Effective hole mass, effective electron mass and band gap of crystals of three elements

This table gives calculated effective hole mass, effective electron mass and band gap for 7 crystals of three elements. The method is PW91, and the calculations were done in VASP 6.6.1. The structures come from an earlier relaxation with PBE. The mean atomic mass is given for reference. It is derived from the formula, not computed.

| crystal | hole mass (mₑ) | electron mass (mₑ) | mean atomic mass (u) | band gap (eV) |
|---|---|---|---|---|
| YNbO4 (P2_1) | 2.04 | 1.998 | 40.97 | 2.9 |
| La3ScO6 (R3) | 2.01 | 0.866 | 55.77 | 4.0 |
| ZrSiO4 (Cmmm) | 1.76 | 0.579 | 30.55 | 1.4 |
| CdHg5S6 (C2) | 1.62 | 0.494 | 108.98 | 1.3 |
| AlCuS2 (I-42d) | 0.73 | 0.209 | 38.66 | 1.7 |
| Si4SnC5 (R3m) | 0.61 | 0.393 | 29.11 | 1.1 |
| NaBiTe2 (P3m1) | 0.35 | 0.879 | 121.79 | 1.0 |

There is a broad trend in the table. A larger effective hole mass tends to go with a larger band gap, though not in every case. Compare YNbO4 with La3ScO6. With 2.04 mₑ against 2.01 mₑ, YNbO4 has the larger effective hole mass. Its band gap, however, is smaller, at 2.9 eV against 4.0 eV.